The following table reports calculated mean nearest-neighbour distance and transverse speed of sound for 11 crystals of the CsCl type, obtained with revPBE in SIESTA 5.4.2.

```
crystal  mean nearest-neighbour distance (Å)  transverse speed of sound (km/s)
TiRu                                  2.6846                               3.6
FeMo                                  2.6282                               2.8
LiHg                                  2.8547                               1.7
YZn                                   3.1098                               2.5
AlRu                                  2.6102                               3.7
AlNi                                  2.5202                               3.5
LaHg                                  3.3832                               1.4
HfRu                                  2.8262                               2.7
GaRu                                  2.6446                               2.9
MoSb                                  2.9103                               2.8
RuSi                                  2.5548                               3.4
```

- In general, the mean nearest-neighbour distance decreases as the transverse speed of sound increases, so that a higher transverse speed of sound mostly goes with a smaller mean nearest-neighbour distance.
- For TiRu and FeMo the trend is reversed: TiRu has the higher transverse speed of sound of the two (3.6 km/s against 2.8 km/s), while its mean nearest-neighbour distance is larger (2.6846 Å against 2.6282 Å).
- Another deviation is found when AlRu is compared with AlNi. The higher transverse speed of sound belongs to AlRu (3.7 km/s, compared with 3.5 km/s for AlNi), but the mean nearest-neighbour distance of AlRu, 2.6102 Å, is larger than that of AlNi, 2.5202 Å.
- Of all entries, the transverse speed of sound is highest for AlRu, at 3.7 km/s, and lowest for LaHg, at 1.4 km/s.
- A mean transverse speed of sound of 3.3 km/s is found for the 5 crystals that contain ruthenium, and one of 2.4 km/s for all others.